Point defects in crystals that contain gallium and their distance to the site's neighbours and change in volume per atom

So far, 15 point defects in crystals that contain gallium have been calculated with PET-OMAD-S in UPET 0.3.1, and their distance to the site's neighbours and change in volume per atom are listed in the table.

<table>
<tr><th>crystal</th><th>crystal structure</th><th>defect</th><th>mean distance to neighbours (Å)</th><th>change in volume (%)</th></tr>
<tr><td>Al5Ga2</td><td>R-3m</td><td>5% Pb</td><td>3.11</td><td>5.38</td></tr>
<tr><td>SrGa2CdPd</td><td>Cmme</td><td>Au-doped, cell of 30 atoms</td><td>2.91</td><td>-0.99</td></tr>
<tr><td>Ga2InAu2</td><td>P6_3/mmc</td><td>8.33% Cd</td><td>2.84</td><td>1.02</td></tr>
<tr><td>LiGa2Ir</td><td>Heusler</td><td>Sn-doped, cell of 32 atoms</td><td>2.68</td><td>1.71</td></tr>
<tr><td>GaCu6Sn</td><td>P-6m2</td><td>Zn-doped, cell of 48 atoms</td><td>2.63</td><td>-0.19</td></tr>
<tr><td>AlGa2InAs4</td><td>P3m1</td><td>12.5% Sn</td><td>2.62</td><td>1.49</td></tr>
<tr><td>Al3GaSb4</td><td>P-4m2</td><td>Sn-doped, cell of 32 atoms</td><td>2.62</td><td>0.28</td></tr>
<tr><td>Ga6AsP5</td><td>Cm</td><td>Sn-doped, cell of 36 atoms</td><td>2.57</td><td>1.41</td></tr>
<tr><td>Ga2InAsP2</td><td>P3m1</td><td>12.5% Si</td><td>2.44</td><td>0.63</td></tr>
<tr><td>Al7GaP8</td><td>Pm</td><td>Ge-doped, cell of 32 atoms</td><td>2.42</td><td>1.15</td></tr>
<tr><td>Zn3GaInO6</td><td>R3m</td><td>16.7% F</td><td>2.37</td><td>5.33</td></tr>
<tr><td>Ga5InBAs7</td><td>R3m</td><td>20% Be</td><td>2.31</td><td>-3.88</td></tr>
<tr><td>Al2GaN3</td><td>P3m1</td><td>8.33% Sc</td><td>2.06</td><td>1.69</td></tr>
<tr><td>GaAlN2</td><td>Cm</td><td>11.1% Sn</td><td>2.05</td><td>2.19</td></tr>
<tr><td>AlGaAsN</td><td>Pmm2</td><td>25% C</td><td>1.98</td><td>0.41</td></tr>
</table>

- Across these crystals, change in volume per atom does not follow distance to the site's neighbours in any obvious way.
- Among these crystals, Al5Ga2 with 5% Pb has the largest distance to the site's neighbours (3.11 Å) and AlGaAsN with 25% C the smallest (1.98 Å).
- For the rest of the table the mean distance to the site's neighbours is 2.63 Å, whereas the 3 crystals that contain nitrogen average 2.03 Å.